We ran r2SCAN calculations in GPAW on 6 crystals of the CsCl type and collected their net spin moment per atom, degree of spin polarisation near the Fermi level and mean nearest-neighbour distance in the table below.

```
crystal  net moment per atom (μB)  degree of spin polarisation (%)  mean nearest-neighbour distance (Å)
ZrCo                          0.5                             57.2                                 2.78
ZnCo                          0.6                             74.5                                 2.48
NiO                           1.0                            100.0                                 2.24
GaFe                          1.1                             73.6                                 2.56
CoMo                          1.2                             17.1                                 2.60
MnCo                          2.0                             87.1                                 2.47
```

- No crystal in the table has a mean nearest-neighbour distance above that of ZrCo (2.78 Å) or below that of NiO (2.24 Å).
- The mean nearest-neighbour distance and the degree of spin polarisation near the Fermi level mostly move in opposite directions here, with a few crystals out of step.
- An exception to watch for is ZrCo. Its mean nearest-neighbour distance of 2.78 Å is above the 2.60 Å of CoMo, and still its degree of spin polarisation near the Fermi level (57.2 %) is higher than that of CoMo (17.1 %).